## Minimum direct gap and volume per atom of crystals of space group P4/mmm

The minimum direct gap and volume per atom shown below were not measured but calculated, with PBE in GPAW 26.7.0, for 10 crystals of space group P4/mmm.

```json
[
  {"crystal": "CsNaTa2O6", "minimum direct gap (eV)": 2.226, "volume per atom (Å³)": 13.394},
  {"crystal": "Rb2PdCl4", "minimum direct gap (eV)": 1.569, "volume per atom (Å³)": 34.130},
  {"crystal": "KLaTi2O6", "minimum direct gap (eV)": 2.064, "volume per atom (Å³)": 12.216},
  {"crystal": "Li2BrCl", "minimum direct gap (eV)": 5.484, "volume per atom (Å³)": 19.050},
  {"crystal": "YSc2InN4", "minimum direct gap (eV)": 0.355, "volume per atom (Å³)": 12.729},
  {"crystal": "KLaHf2O6", "minimum direct gap (eV)": 3.619, "volume per atom (Å³)": 14.194},
  {"crystal": "TaClO2", "minimum direct gap (eV)": 2.130, "volume per atom (Å³)": 18.919},
  {"crystal": "SrCaHf2O6", "minimum direct gap (eV)": 3.756, "volume per atom (Å³)": 14.175},
  {"crystal": "CsRbSn2I6", "minimum direct gap (eV)": 0.469, "volume per atom (Å³)": 49.767},
  {"crystal": "Tl2ICl", "minimum direct gap (eV)": 1.932, "volume per atom (Å³)": 40.722}
]
```

For these crystals, the minimum direct gap varies without any clear link to the volume per atom. Of all the crystals listed, CsRbSn2I6 has the largest volume per atom (49.767 Å³) and KLaTi2O6 the smallest (12.216 Å³). Li2BrCl and TaClO2 are close in volume per atom, at 19.050 Å³ and 18.919 Å³, but they differ clearly in minimum direct gap, which is 5.484 eV for Li2BrCl and 2.130 eV for TaClO2. It can also help to split the table into groups. The 5 crystals that contain oxygen have a mean volume per atom of 14.580 Å³, while the rest have a mean of 31.280 Å³.